**Density, band gap and mean nearest-neighbour distance of crystals of space group C2/m that contain fluorine**

The table below lists the density, band gap and mean nearest-neighbour distance of 14 crystals of space group C2/m that contain fluorine, calculated with PBEsol in GPAW. The mean atomic mass depends only on the formula, so it is not a result of the calculations.

| crystal | density (g/cm³) | mean atomic mass (u) | band gap (eV) | mean nearest-neighbour distance (Å) |
|---|---|---|---|---|
| Bi4N3F3 | 9.31 | 93 | 0.0 | 2.316 |
| Pb2OF5 | 7.02 | 66 | 1.0 | 2.102 |
| Sb4N3F3 | 6.43 | 59 | 0.2 | 2.179 |
| Sr3PbF8 | 5.30 | 52 | 5.0 | 2.498 |
| Rb4FeAgF8 | 4.25 | 47 | 0.0 | 2.270 |
| BaSr3F8 | 4.54 | 46 | 6.7 | 2.504 |
| Sn2OF5 | 5.17 | 44 | 1.9 | 2.006 |
| Ba2GeSnF12 | 4.99 | 43 | 5.3 | 2.006 |
| As4N3F3 | 5.15 | 40 | 0.3 | 2.035 |
| Ba2SiGeF12 | 4.66 | 38 | 6.0 | 1.892 |
| Ge2OF5 | 4.72 | 32 | 3.2 | 1.845 |
| K4AlCuF8 | 3.04 | 28 | 1.1 | 2.121 |
| NaAgH2F4 | 3.37 | 26 | 2.4 | 1.448 |
| Na4AlGaNi2F14 | 3.57 | 26 | 1.3 | 1.972 |

There is a general trend for the mean nearest-neighbour distance and the mean atomic mass to rise together, although it does not hold for every crystal. The trend has exceptions. BaSr3F8 has a larger mean nearest-neighbour distance than Pb2OF5 (2.504 Å against 2.102 Å), yet its mean atomic mass, 46 u, is lower than that of Pb2OF5, 66 u. Likewise, K4AlCuF8 has a larger mean nearest-neighbour distance than Sn2OF5 (2.121 Å and 2.006 Å), and yet the mean atomic mass is lower for K4AlCuF8, with 28 u as opposed to 44 u for Sn2OF5.